**Crystals of space group R-3m and their calculated minimum direct gaps**

For 9 crystals of space group R-3m, the minimum direct gaps given below were obtained from LDA (VWN) calculations performed with FLEUR MaX-R8.1. The crystal structures had previously been relaxed with rVV10. The mean atomic mass listed in the table follows from the composition and requires no calculation.

```
crystal	mean atomic mass (u)	minimum direct gap (eV)
GeSb2Te4	118.08	0.233
PbBi2Te2S2	134.93	0.253
PbAs2Te2S2	96.62	0.316
GeBi2Te4	143.00	0.480
Sc2PbTe4	115.36	0.940
Sc2GeTe4	96.13	1.025
SnS2	60.94	1.106
CdI2	122.07	2.008
PbBr2	122.34	2.274
```

A comparison of the minimum direct gap with the mean atomic mass reveals no clear trend for the crystals listed. The 6 crystals that contain tellurium have a mean minimum direct gap of 0.541 eV, compared with 1.796 eV for the remainder. The minimum direct gap ranges from 0.233 eV for GeSb2Te4 to 2.274 eV for PbBr2.